Calculated minimum direct gap, density and formation energy for crystals of space group Pnma

This table covers 9 crystals of space group Pnma. It shows minimum direct gap, density and formation energy. These were computed with PBE+D3(BJ), using VASP.

| crystal | minimum direct gap (eV) | density (g/cm³) | formation energy (eV/atom) |
|---|---|---|---|
| P2Se3 | 0.78 | 4.57 | 0.0227 |
| CuSbTe2 | 0.61 | 6.54 | -0.0164 |
| CuSbSe2 | 0.74 | 6.17 | -0.1792 |
| CuPS2 | 0.30 | 3.77 | -0.1876 |
| BiSbSe3 | 0.83 | 7.01 | -0.3262 |
| CuSbS2 | 1.00 | 5.15 | -0.3327 |
| GaSbSe3 | 1.03 | 5.35 | -0.3642 |
| InSeBr | 1.15 | 4.87 | -0.6783 |
| YCuS2 | 1.13 | 4.59 | -1.4311 |

As a rule, a larger minimum direct gap comes with a lower formation energy. The rule is not strict. Compare P2Se3 with CuPS2. P2Se3 has the larger minimum direct gap: 0.78 eV against 0.30 eV. Its formation energy is higher, though: 0.0227 eV/atom against -0.1876 eV/atom. The largest minimum direct gap in the table belongs to InSeBr. The smallest belongs to CuPS2.